**Table of surface energy, electron affinity and band gap for films that contain nitrogen**

We calculated the surface energy, electron affinity and band gap of 14 films that contain nitrogen with PBEsol, using VASP. The table collects the results.

| crystal | crystal structure | film | surface energy (J/m²) | electron affinity (eV) | band gap (eV) |
|---|---|---|---|---|---|
| AlGaAsN(11-20) | P3m1 | 10.6 Å | −0.1 | 4.18 | 0.298 |
| Sc2InN3(001) | Immm | 19.2 Å | 2.8 | 3.32 | 0.423 |
| Y2ScGaN4(010) | Cm | 8.1 Å | 2.2 | 2.84 | 0.610 |
| Ga2PN(11-20) | R3m | 7.0 Å | 0.6 | 4.30 | 1.009 |
| AlGaInN3(010) | Cm | 8.1 Å | 1.8 | 4.33 | 1.087 |
| YSc2In3N6(100) | C2/m | 7.0 Å | 1.2 | 3.09 | 1.237 |
| ScBN2(11-20) | P3m1 | 4.6 Å | −0.1 | 1.99 | 1.380 |
| ScAlGaN3(11-20) | P3m1 | 4.8 Å | 1.8 | 3.12 | 1.390 |
| TaNO(110) | P2_1/c | 10.5 Å | 1.8 | 3.68 | 1.705 |
| ScAlN2(010) | Cm | 5.1 Å | 1.8 | 2.45 | 1.804 |
| ScGaN2(11-20) | P3m1 | 8.4 Å | 1.4 | 2.56 | 1.843 |
| GaBN2(11-20) | R3m | 8.6 Å | 0.9 | 3.26 | 2.057 |
| GaNO4(100) | I-4 | 6.8 Å | −0.3 | 4.67 | 2.455 |
| AlN(10-10) | wurtzite | 5.4 Å | 2.2 | 3.18 | 2.578 |

The band gap ranges from 0.298 eV for AlGaAsN(11-20) up to 2.578 eV for AlN(10-10). Between the electron affinity and the band gap there is no clear pattern here. If we group by whether the crystals contain indium, the 3 that do average 0.916 eV in band gap, and the others 1.557 eV. Sc2InN3(001) (electron affinity 3.32 eV) and GaBN2(11-20) (electron affinity 3.26 eV) are nearly level in electron affinity. In band gap they differ clearly, 0.423 eV against 2.057 eV.